Results for sheets that contain sulfur: band gap and electron affinity

This step of the workflow collects the band gap and electron affinity of 9 sheets that contain sulfur, each calculated with LDA using Quantum ESPRESSO. Before these calculations, the structures had been relaxed with a different method, PBE+D3(BJ).

| crystal | form | band gap (eV) | electron affinity (eV) |
|---|---|---|---|
| In4Te2SeS | single layer | 1.3 | 4.6 |
| GeSnS4 | 2 layers | 0.7 | 5.9 |
| PtS2 | 2 layers | 0.7 | 5.0 |
| ZrHf3Se4S4 | single layer | 0.5 | 5.4 |
| GaS | 2 layers | 1.9 | 4.3 |
| ZnPS3 | 3 layers | 1.9 | 4.3 |
| W2Se3S | 2 layers | 1.3 | 4.2 |
| MoS2 | 3 layers | 0.9 | 4.6 |
| WS2 | parallel, S over S | 1.6 | 4.2 |

The band gap mostly runs against the electron affinity, so that a larger electron affinity tends to come with a smaller band gap. W2Se3S and GaS are one counterexample. The electron affinity of GaS (4.3 eV) is larger than that of W2Se3S (4.2 eV), but the band gap of GaS (1.9 eV) is larger than that of W2Se3S (1.3 eV).